**Calculated maximum atomic spin moment, density of states near the Fermi level and work function for films that contain nickel**

For 14 films that contain nickel I calculated the maximum atomic spin moment, density of states near the Fermi level and work function with PBEsol, using GPAW. The results are in the table.

```
crystal         crystal structure                    film  max. spin moment of an atom (μB)  DOS within 0.2 eV of the Fermi level (states/eV per atom)  work function (eV)
Fe2Ni(0001)             CdI2 type                   9.7 Å                              2.95                                                        1.2                4.10
Fe3Ni2Pt(100)                C2/m                   7.7 Å                              2.94                                                        0.9                4.29
FeNi(100)                    Pmmn                   6.3 Å                              2.90                                                        1.1                4.32
MnFe2Ni3(110)                Pmmm                   4.0 Å                              3.45                                                        0.9                4.80
ZnFeNi2(110)                 Pmmm                   4.1 Å                              2.89                                                        0.5                4.81
Fe3Co2Ni(110)              P4/mmm                   4.0 Å                              2.86                                                        0.7                4.89
Fe2Ni5(100)                  C2/m                  10.0 Å                              2.71                                                        1.1                4.93
Fe3Ni5Ru2(110)                  –  9 Å, Ru at the surface                              2.58                                                        1.3                4.97
MnCoNiPt(110)                Pmm2                   6.4 Å                              3.58                                                        1.2                5.03
Ni2Pd(010)                   Immm                   7.0 Å                              0.82                                                        1.7                5.04
CoNiPd2(110)                 Pmm2                   8.5 Å                              2.00                                                        1.2                5.13
Ni3Pd(110)                   Pmmm                   4.1 Å                              0.81                                                        1.9                5.18
FeNi3(111)                      –  8 Å, Ni at the surface                              2.87                                                        0.8                5.20
Co5Ni(001)                   P2/m                   6.0 Å                              1.76                                                        1.4                5.23
```

Of all entries, MnCoNiPt(110) comes out with the largest maximum atomic spin moment (3.58 μB). The smallest maximum atomic spin moment is that of Ni3Pd(110), at 0.81 μB. As a rule in this table, a larger work function goes together with a smaller maximum atomic spin moment. I note MnCoNiPt(110) against FeNi(100) as an exception: the work function is 5.03 eV vs. 4.32 eV, so the work function of MnCoNiPt(110) is larger, while its maximum atomic spin moment, 3.58 μB, is larger than the 2.90 μB I get for FeNi(100). Likewise, FeNi3(111) does not follow the trend when set against Fe3Ni5Ru2(110): with 5.20 eV its work function is larger than the 4.97 eV of Fe3Ni5Ru2(110), and still its maximum atomic spin moment is larger (2.87 μB vs. 2.58 μB). I split the table: the 3 crystals that contain palladium average 1.21 μB in maximum atomic spin moment, the remaining ones 2.86 μB.